For 8 crystals of space group I-4, the volume per atom and formation energy were calculated with MACE-MPA-0 using MACE 0.3.16. The results are collected in the following table.

\begin{tabular}{lrr}
\hline
crystal & volume per atom (Å³) & formation energy (eV/atom) \\
\hline
VBeAg2Se4 & 23.6 & -0.4099 \\
MgCdSi2P4 & 21.6 & -0.3334 \\
GeSnS4 & 27.3 & -0.3278 \\
SrCaHfSnO6 & 13.4 & -2.9551 \\
Al5Sb4As & 28.4 & -0.2141 \\
MgSi2GeN4 & 11.7 & -0.7291 \\
ZnCu2SnO4 & 13.2 & -1.0582 \\
AlGa4As5 & 23.6 & -0.3796 \\
\hline
\end{tabular}

Among the entries, Al5Sb4As has the largest volume per atom, at 28.4 Å³, and MgSi2GeN4 has the smallest volume per atom, at 11.7 Å³. The data suggest that volume per atom and formation energy are linked, in the sense that a higher formation energy is mostly found together with a larger volume per atom. The trend does not hold for all pairs. The volume per atom of SrCaHfSnO6 is larger than that of MgSi2GeN4 (13.4 Å³ against 11.7 Å³), but its formation energy is lower (-2.9551 eV/atom against -0.7291 eV/atom). The crystals SrCaHfSnO6 and ZnCu2SnO4 have nearly the same volume per atom (13.4 Å³ and 13.2 Å³) but clearly different values of formation energy (-2.9551 eV/atom and -1.0582 eV/atom).